### Calculated density and volume per atom of crystals of space group I4/mmm that contain ruthenium

For 11 crystals of space group I4/mmm that contain ruthenium we collect here the density and volume per atom, obtained from calculations with PBEsol in GPAW 26.7.0. The mean atomic mass column needs no calculation, since it is fixed by the formula of each crystal.

| crystal | density (g/cm³) | mean atomic mass (u) | volume per atom (Å³) |
|---|---|---|---|
| Ru4N3 | 10.25 | 64 | 10.3 |
| Al2NiRu | 7.08 | 53 | 12.5 |
| Co2RuSi6 | 5.37 | 43 | 13.3 |
| Sr2RuO4 | 6.07 | 49 | 13.3 |
| Ni2RuSi6 | 5.23 | 43 | 13.6 |
| Ru2W | 14.66 | 129 | 14.6 |
| Nb2CuRu | 9.77 | 88 | 14.9 |
| Ta2CuRu | 14.57 | 132 | 15.0 |
| CeRu2Si2 | 7.97 | 80 | 16.6 |
| SrRu2As2 | 7.64 | 88 | 19.1 |
| Rb3RuF6 | 3.95 | 47 | 19.8 |

As a rule, crystals with a higher mean atomic mass also tend to have a higher density, though the tendency is not strict. Compare SrRu2As2 with Ru4N3. Although SrRu2As2 has the higher mean atomic mass (88 u versus 64 u), its density of 7.64 g/cm³ is lower than that of Ru4N3, which is 10.25 g/cm³.

The volume per atom explains the result. It is 19.1 Å³ for SrRu2As2 and 10.3 Å³ for Ru4N3, and this difference more than makes up for the heavier atoms of SrRu2As2, so SrRu2As2 has the lower density. Of the crystals in the table, Ru2W has the highest density, at 14.66 g/cm³, and Rb3RuF6 the lowest, at 3.95 g/cm³.